Table of lattice parameter a and lattice parameter b for crystals of space group Pmmm

The table lists lattice parameter a and lattice parameter b for 6 crystals of space group Pmmm. All values were calculated with optB88-vdW in VASP 6.6.1.

```
crystal   a (Å)   b (Å)
CoNiPt2   2.706  3.6736
Ti2SiGe   3.664  3.7637
NiPdPt2   2.757  3.7896
Cu3TeC    3.115  3.8377
TaW2Mo    3.207  4.5167
ZrTaSiGe  3.780  4.9207
```

Lattice parameter b and lattice parameter a tend to rise together. Where the lattice parameter b is larger, the lattice parameter a is mostly larger. Cu3TeC goes against this: its lattice parameter b is larger than that of Ti2SiGe (3.8377 Å against 3.7637 Å), yet its lattice parameter a is smaller (3.115 Å against 3.664 Å). The lattice parameter b is almost equal for Ti2SiGe (3.7637 Å) and NiPdPt2 (3.7896 Å). The lattice parameter a is not: 3.664 Å against 2.757 Å.